Mean nearest-neighbour distance, minimum optical phonon frequency and density of crystals of four elements

The table lists mean nearest-neighbour distance, minimum optical phonon frequency and density for 6 crystals of four elements, calculated with PBE in SIESTA 5.4.2.

| crystal | mean nearest-neighbour distance (Å) | min. optical phonon at Γ (cm⁻¹) | density (g/cm³) |
|---|---|---|---|
| NaLiNb2O6 (R3) | 1.97 | 114.5 | 4.4 |
| CaHgGeSe3 (P-6) | 2.66 | 31.7 | 4.7 |
| AlGa2SbN2 (P3m1) | 2.08 | 43.6 | 5.2 |
| SrHfSb2Te2 (P4mm) | 3.10 | 44.4 | 7.3 |
| Sr2HfTaO6 (P4/mmm) | 2.20 | -118.4 | 7.6 |
| TaPb2BiO6 (P4/mmm) | 2.25 | -251.5 | 9.4 |

Crystals with a higher minimum optical phonon frequency mostly have a lower density. SrHfSb2Te2 and CaHgGeSe3 go against this: SrHfSb2Te2 has the higher minimum optical phonon frequency (44.4 cm⁻¹ against 31.7 cm⁻¹), yet its density is higher, 7.3 g/cm³ against 4.7 g/cm³. NaLiNb2O6 has the highest minimum optical phonon frequency in the table, 114.5 cm⁻¹, and TaPb2BiO6 the lowest, -251.5 cm⁻¹. Where the phonon table shows a negative frequency, read it as imaginary. The structure in that form is not stable.